We calculated the band gaps of 10 crystals that contain tin. The method was PBE+U. The program was VASP. The results are collected in the table below. Keep in mind how the structures were prepared. They were relaxed earlier with r2SCAN. One column is different from the others. The mean atomic mass comes from the formula, not from the calculations.

\begin{tabular}{lrrr}
\hline
crystal & structure & mean atomic mass (u) & band gap (eV) \\
\hline
Hf3SnPb2O9 & P-3m1 & 81 & 2.20 \\
InAuSnO4 & Pmc2\_1 & 71 & 0.00 \\
BaSn2PbO6 & P4/mmm & 68 & 1.15 \\
Nb3SnPb2O9 & P-3m1 & 64 & 0.00 \\
Zr3SnPb2O9 & P-3m1 & 63 & 2.25 \\
Ti3SnPb2O9 & P-3m1 & 55 & 1.75 \\
InCuSnO4 & Pmc2\_1 & 52 & 0.00 \\
Na2La2Sn3O10 & I4/mmm & 49 & 1.87 \\
SrCaSn2O6 & P4/mmm & 46 & 1.65 \\
SrAl2SnO6 & I-42m & 36 & 1.01 \\
\hline
\end{tabular}

Consider Ti3SnPb2O9 1.75 eV, Zr3SnPb2O9 2.25 eV, Hf3SnPb2O9 2.20 eV. From one crystal to the next, one element moves down its group. The band gap goes up at some steps and down at others. Sorting the crystals by mean atomic mass does not sort them by band gap. No clear link between the two appears here. Nb3SnPb2O9 and Zr3SnPb2O9 make an instructive pair. The mean atomic mass is 64 u for Nb3SnPb2O9 and 63 u for Zr3SnPb2O9. The band gap, however, is 0.00 eV for Nb3SnPb2O9 and 2.25 eV for Zr3SnPb2O9.